Using the unnamed code with PBE+D3(BJ), I calculated the lattice parameter c, band gap and formation energy of 7 crystals of space group Cm that contain fluorine, and these are the values.

```
crystal      c (Å)  band gap (eV)  formation energy (eV/atom)
AsP3H16F4  10.1299            5.1                      -0.482
AsPH8F2    10.3175            5.0                      -0.456
As3PH16F4  10.3302            5.0                      -0.429
Ta2PtP3F3   9.3618            0.5                      -1.165
Ta2PdP3F3   9.3275            0.3                      -1.126
Ta2NiP3F3   8.7168            0.2                      -1.106
Ta2CuP3F3   8.7406            0.0                      -1.032
```

The lattice parameter c ranges from 8.7168 Å for Ta2NiP3F3 to 10.3302 Å for As3PH16F4. In general, where the band gap is larger, the lattice parameter c tends to be larger too. An exception to this tendency: AsP3H16F4 has a band gap of 5.1 eV, above the 5.0 eV of As3PH16F4, but its lattice parameter c (10.1299 Å) is smaller than that of As3PH16F4 (10.3302 Å). Replacing one element by the next in its group, as in Ta2NiP3F3 8.7168 Å, Ta2PdP3F3 9.3275 Å, Ta2PtP3F3 9.3618 Å, raises the lattice parameter c at each step.